Selected crystals with the bcc structure and their calculated density and lattice parameter a

Listed below are 6 crystals with the bcc structure together with their density and lattice parameter a. These quantities were computed with r2SCAN+D4, and the calculations were run in VASP.

| crystal | density (g/cm³) | a (Å) |
|---|---|---|
| Rb | 1.5 | 5.72 |
| I | 6.0 | 4.13 |
| Sn | 7.5 | 3.75 |
| Nb | 8.6 | 3.30 |
| Ni | 9.3 | 2.76 |
| Pb | 11.4 | 3.93 |

The lattice parameter a ranges from 2.76 Å for Ni to 5.72 Å for Rb. A higher density is, for the most part, accompanied by a smaller lattice parameter a. A counterexample is provided by Pb and Nb. With a density of 11.4 g/cm³, Pb exceeds the 8.6 g/cm³ of Nb in this respect, yet its lattice parameter a is larger: 3.93 Å, as opposed to 3.30 Å for Nb.